### Net spin moment per atom and mean nearest-neighbour distance in crystals that contain cobalt, calculated values

We tabulate the net spin moment per atom and mean nearest-neighbour distance for 7 crystals that contain cobalt. Every entry was calculated. The method is LDA, and the program is VASP.

\begin{tabular}{lrr}
\hline
crystal & net moment per atom (μB) & mean nearest-neighbour distance (Å) \\
\hline
Fe3Co4Ni4Pt (Pmm2) & 1.393 & 2.44 \\
FeCoRhSi (F-43m) & 1.042 & 2.46 \\
Co4Ni2Ir (Cm) & 0.944 & 2.41 \\
MnFe2CoB2 (Fmm2) & 0.649 & 2.08 \\
Co2B (I4/mcm) & 0.474 & 2.08 \\
CoWAs (P4/nmm) & 0.051 & 2.34 \\
MgCoO2 (Pmmm) & 0.000 & 2.06 \\
\hline
\end{tabular}

Of all crystals here, FeCoRhSi has the largest mean nearest-neighbour distance. Its value is 2.46 Å. The smallest mean nearest-neighbour distance is that of MgCoO2, at 2.06 Å. The net spin moment per atom mostly grows with the mean nearest-neighbour distance. A few crystals may break this pattern. An exception: CoWAs has a mean nearest-neighbour distance of 2.34 Å, above the 2.08 Å of MnFe2CoB2. Its net spin moment per atom, 0.051 μB, is smaller than the 0.649 μB of MnFe2CoB2.